Point defects in crystals that contain aluminium, calculated distance to the site's neighbours and density of states near the Fermi level

The following table gives distance to the site's neighbours and density of states near the Fermi level for 9 point defects in crystals that contain aluminium. These are calculated values, obtained with SIESTA 5.4.2 at the PBEsol level.

| crystal | crystal structure | defect | mean distance to neighbours (Å) | DOS within 0.4 eV of the Fermi level (states/eV per atom) |
|---|---|---|---|---|
| AlCu2Ag | P2/m | 25% Au | 2.6933 | 0.27 |
| YAl3 | Cu3Au type | 25% Ca | 2.9922 | 0.31 |
| Hf2Al4C5 | R-3m | 6.67% N | 2.3292 | 0.13 |
| Al4Ag3 | I4/mmm | 6.67% Au | 2.8810 | 0.30 |
| AlInSbP | P3m1 | 11.1% Mg | 2.6563 | 0.13 |
| Al2CuAg | Pmm2 | 12.5% In | 2.8455 | 0.30 |
| Al3Cu4Ru3 | Pm | 25% Pd | 2.6648 | 0.64 |
| Al3Cu3AgPt5 | P2/m | 20% Au | 2.7522 | 0.28 |
| AlInSbN | R3m | 25% Se | 2.4128 | 0.21 |

On the whole, crystals with a larger distance to the site's neighbours also have a higher density of states near the Fermi level. Compare Al4Ag3 with 6.67% Au with Al3Cu4Ru3 with 25% Pd: distance to the site's neighbours 2.8810 Å against 2.6648 Å, density of states near the Fermi level 0.30 states/eV per atom against 0.64 states/eV per atom. Here the larger distance to the site's neighbours comes with a lower density of states near the Fermi level, contrary to the tendency. The distance to the site's neighbours ranges from 2.3292 Å for Hf2Al4C5 with 6.67% N to 2.9922 Å for YAl3 with 25% Ca.